For 12 crystals of 5 elements, the table gives the band gap and effective hole mass as calculated with PBEsol in SIESTA 5.4.2.

```
crystal,band gap (eV),hole mass (mₑ)
Ba4Ge2Te3Se4S (Pm),0.79,0.39
ZnHgSiSe2S2 (C2),1.18,0.38
ZnHgSiSe2S2 (P-4),1.26,0.59
Mg5ZnHg2Se4S4 (Imm2),1.44,0.44
Au2SeC2SN2 (Pm),1.83,0.96
Li4Al2Ga2Te5Se3 (P1),1.96,0.42
Cu2SeC2SN2 (Pm),2.12,0.58
BaSrHfTiO6 (Pmmm),2.33,1.18
Mg2Zn2SiGeO8 (Imm2),2.36,1.17
ZnAl3GaCdO8 (R3m),2.89,0.97
Li4H8I3ClO4 (Pm),3.60,0.67
KLaSiCO6 (Pmn2_1),3.73,1.79
```

- In the table, the largest effective hole mass belongs to KLaSiCO6 (1.79 mₑ) and the smallest effective hole mass to ZnHgSiSe2S2 (C2) (0.38 mₑ).
- The band gap and the effective hole mass tend to increase together across the table.
- An exception is Li4Al2Ga2Te5Se3: its band gap is larger than that of ZnHgSiSe2S2 (P-4) (1.96 eV against 1.26 eV), yet its effective hole mass is smaller (0.42 mₑ against 0.59 mₑ).
- A mean effective hole mass of 0.54 mₑ holds for the 7 crystals that contain selenium, and one of 1.16 mₑ for the others.